Calculated mean nearest-neighbour distance, formation energy and lattice parameter c of crystals of space group P2_1 that contain nitrogen

The table below gives the mean nearest-neighbour distance, formation energy and lattice parameter c of 7 crystals of space group P2_1 that contain nitrogen, calculated with r2SCAN in VASP.

```
crystal,mean nearest-neighbour distance (Å),formation energy (eV/atom),c (Å)
Zn3MoN4,1.88,-0.2364,6.5986
Sn2PN3,1.79,0.3611,5.5496
Pt2AsN3,1.72,0.3195,5.8847
Pt2BiN3,1.80,0.6015,6.4225
Pt2SbN3,1.78,0.4350,6.0774
Mg2SiGeN4,1.85,-1.0968,6.5303
Ge2PN3,1.67,0.2879,5.4261
```

The lattice parameter c is largest for Zn3MoN4 and smallest for Ge2PN3, at 6.5986 Å and 5.4261 Å. The mean nearest-neighbour distance and the lattice parameter c tend to rise together: crystals with a larger mean nearest-neighbour distance mostly show a larger lattice parameter c. An exception can be seen in Sn2PN3, whose mean nearest-neighbour distance (1.79 Å) is larger than that of Pt2AsN3 (1.72 Å), while its lattice parameter c (5.5496 Å) is smaller than that of Pt2AsN3 (5.8847 Å). The lattice parameter c increases steadily down the group in the series Pt2AsN3 5.8847 Å, Pt2SbN3 6.0774 Å, Pt2BiN3 6.4225 Å.